Table 1 gives calculated values of net spin moment per atom and density of states near the Fermi level for 15 crystals of the CsCl type. The calculations used LDA and were run in FLEUR. The atomic positions and cell shapes had been optimised with PBEsol in advance. Mean atomic masses are fixed by the composition. They do not depend on the calculations.

| crystal | net moment per atom (μB) | mean atomic mass (u) | DOS within 0.2 eV of the Fermi level (states/eV per atom) |
|---|---|---|---|
| CePt | 0.32 | 168 | 3.197 |
| RuRe | 0.00 | 144 | 1.860 |
| TmCd | 0.61 | 141 | 5.535 |
| MnAu | 1.96 | 126 | 0.745 |
| TaCo | 0.00 | 120 | 1.519 |
| GdCu | 3.54 | 110 | 0.868 |
| CoAg | 0.77 | 83 | 1.135 |
| CoPd | 1.09 | 83 | 1.696 |
| NiPd | 0.00 | 83 | 1.740 |
| FePd | 1.65 | 81 | 1.568 |
| ZnFe | 0.88 | 61 | 1.003 |
| MnNi | 2.08 | 57 | 0.964 |
| AlFe | 0.30 | 41 | 1.137 |
| MnAl | 0.88 | 41 | 1.116 |
| MgMn | 1.55 | 40 | 0.882 |

In most cases, a larger net spin moment per atom goes with a lower density of states near the Fermi level. TmCd runs against this tendency when compared with TaCo. Its net spin moment per atom is larger, with 0.61 μB as opposed to 0.00 μB. Its density of states near the Fermi level, however, is higher, with 5.535 states/eV per atom as opposed to 1.519 states/eV per atom. The tendency also fails for FePd and ZnFe. Of the two, FePd has the larger net spin moment per atom, at 1.65 μB, while ZnFe has 0.88 μB. The density of states near the Fermi level of FePd, at 1.568 states/eV per atom, is higher than that of ZnFe, at 1.003 states/eV per atom.